Listed below are the distance to the site's neighbours and change in volume per atom of 17 point defects in crystals that contain zirconium. All values were obtained from calculations with PBE+D3(BJ) in VASP.

```
crystal       crystal structure                      defect  mean distance to neighbours (Å)  change in volume (%)
ZrTiS4                    P-3m1   P-doped, cell of 24 atoms                            2.581                  −1.9
Zr2AlAsTe2                P-4m2                      25% Ge                            2.782                   0.0
ZrTiTe3Se                    Pm                    8.33% Sb                            2.875                  −1.0
ZrHf2Se4S2                 P3m1                    12.5% Cl                            2.664                  −0.1
ZrHf2Se6                  P-3m1  Ti-doped, cell of 36 atoms                            2.587                  −1.3
ZrHfSe2S2                  P3m1   N-doped, cell of 24 atoms                            2.067                  −1.6
ZrSnS4                     P3m1   P-doped, cell of 24 atoms                            2.626                  −0.5
ZrTiSeS3                   P3m1   P-doped, cell of 24 atoms                            2.430                  −1.1
ZrHfTeSeS2                   Pm  Sb-doped, cell of 24 atoms                            2.916                   0.1
ZrHfTi2S8                  P2/m                    6.25% Cl                            2.613                  −0.2
ZrHf2SnS8                  P2/m  Ti-doped, cell of 24 atoms                            2.462                  −2.1
ZrSnSe2S2                  P2/m                       25% P                            2.607                  −3.4
ZrSn2Se5S                  P3m1  Bi-doped, cell of 36 atoms                            2.830                   1.0
ZrHfSn2Se4S4               C2/m                       25% N                            2.109                  −4.4
Zr2HfSeS5                  P3m1  As-doped, cell of 36 atoms                            2.736                  −0.6
ZrHf2TeSe5                 P3m1   I-doped, cell of 36 atoms                            2.925                   0.1
ZrSnTeS3                   P3m1  Bi-doped, cell of 36 atoms                            2.778                   0.6
```

The largest change in volume per atom in the table is found for Bi-doped ZrSn2Se5S (1.0 %), the smallest for ZrHfSn2Se4S4 with 25% N (−4.4 %). For most entries, a larger distance to the site's neighbours is accompanied by a larger change in volume per atom.

ZrTiTe3Se with 8.33% Sb and ZrHf2Se4S2 with 12.5% Cl run against this tendency. Although ZrTiTe3Se with 8.33% Sb has the larger distance to the site's neighbours (2.875 Å, compared with 2.664 Å for ZrHf2Se4S2 with 12.5% Cl), its change in volume per atom of −1.0 % is smaller than the −0.1 % of ZrHf2Se4S2 with 12.5% Cl. Similarly, the tendency is not reproduced in the comparison of ZrSnSe2S2 with 25% P with P-doped ZrTiSeS3. Of the two, ZrSnSe2S2 with 25% P has the larger distance to the site's neighbours (2.607 Å, compared with 2.430 Å for P-doped ZrTiSeS3), while its change in volume per atom (−3.4 %) is smaller than that of P-doped ZrTiSeS3 (−1.1 %). A mean change in volume per atom of 0.0 % is found for the 5 crystals that contain tellurium, compared with −1.4 % for the rest. P-doped ZrSnS4 and ZrSnSe2S2 with 25% P have nearly the same distance to the site's neighbours (2.626 Å and 2.607 Å), but clearly different values of the change in volume per atom (−0.5 % and −3.4 %).